Results for films that contain nickel: density of states near the Fermi level, surface energy and work function

Here you'll find 8 films that contain nickel. For each, the density of states near the Fermi level, surface energy and work function were calculated with PBEsol in SIESTA.

```
crystal        crystal structure    film  DOS within 0.2 eV of the Fermi level (states/eV per atom)  surface energy (J/m²)  work function (eV)
KNi2Se2(100)              I4/mmm   7.8 Å                                                      1.067                  0.561               3.715
NiS(11-20)                   R3m  14.1 Å                                                      0.439                  0.986               5.004
NiAs2(001)                  Pnnm   7.1 Å                                                      0.572                  1.367               4.752
HfNiSiGe(100)             Pmn2_1   7.8 Å                                                      0.444                  1.520               4.071
ZrNi(010)                   Cmcm   4.9 Å                                                      0.993                  1.950               2.849
AlNi(110)              CsCl type   8.1 Å                                                      0.490                  1.962               4.677
Hf4NiP(101)               P4/mcc   4.0 Å                                                      0.931                  2.168               3.404
TiNiSi(001)                 Pnma   7.0 Å                                                      1.029                  3.045               3.743
```

At 1.067 states/eV per atom, the density of states near the Fermi level of KNi2Se2(100) is the highest density of states near the Fermi level here. The lowest density of states near the Fermi level is that of NiS(11-20), at 0.439 states/eV per atom. The density of states near the Fermi level and the work function mostly move in opposite directions, so a higher density of states near the Fermi level usually means a smaller work function. Compare KNi2Se2(100) with ZrNi(010). Although the density of states near the Fermi level of KNi2Se2(100) is higher (1.067 states/eV per atom against 0.993 states/eV per atom), its work function is larger, at 3.715 eV against 2.849 eV. A further case is NiAs2(001) compared with HfNiSiGe(100). With 0.572 states/eV per atom against 0.444 states/eV per atom, the density of states near the Fermi level of NiAs2(001) is higher, yet its work function is larger: 4.752 eV for NiAs2(001) and 4.071 eV for HfNiSiGe(100).